Point defects in crystals that contain chlorine: computed gap between filled and empty levels, defect formation energy and maximum atomic spin moment

Each row is one of 6 point defects in crystals that contain chlorine. The columns hold the gap between filled and empty levels, defect formation energy and maximum atomic spin moment. We calculated them in the unnamed code with rVV10.

| crystal | crystal structure | defect | gap between filled and empty levels (eV) | defect formation energy (eV) | max. spin moment of an atom (μB) |
|---|---|---|---|---|---|
| MoCl3 | C2/m | Mo interstitial, cell of 33 atoms | 0.127 | 7.63 | 1.2 |
| Ag2ReCl6 | R-3 | Ag vacancy, cell of 35 atoms | 0.000 | 0.48 | 1.6 |
| CoCl2 | C2/m | Co vacancy, cell of 35 atoms | 0.000 | 1.30 | 2.5 |
| PaCl5 | C2/c | Cl vacancy (site 1 of 3), cell of 35 atoms | 0.000 | 0.06 | 0.2 |
| ZrI2Cl2 | P2/c | Cl vacancy, cell of 29 atoms | 0.336 | 3.88 | 0.3 |
| MgCl2 | CdI2 type | Cl vacancy, +1% biaxial strain in the (0001) plane, cell of 26 atoms | 0.627 | 1.56 | 0.0 |

In most cases a larger gap between filled and empty levels goes with a higher defect formation energy. Compare the Cl vacancy in MgCl2 with the Mo interstitial in MoCl3. The gap between filled and empty levels is 0.627 eV for the Cl vacancy in MgCl2 and 0.127 eV for the Mo interstitial in MoCl3. By the tendency, you would expect the opposite of what we find: the defect formation energy of the Cl vacancy in MgCl2 is lower, 1.56 eV against 7.63 eV.

All defects here are neutral, and their energies refer to atoms exchanged with the pure elements.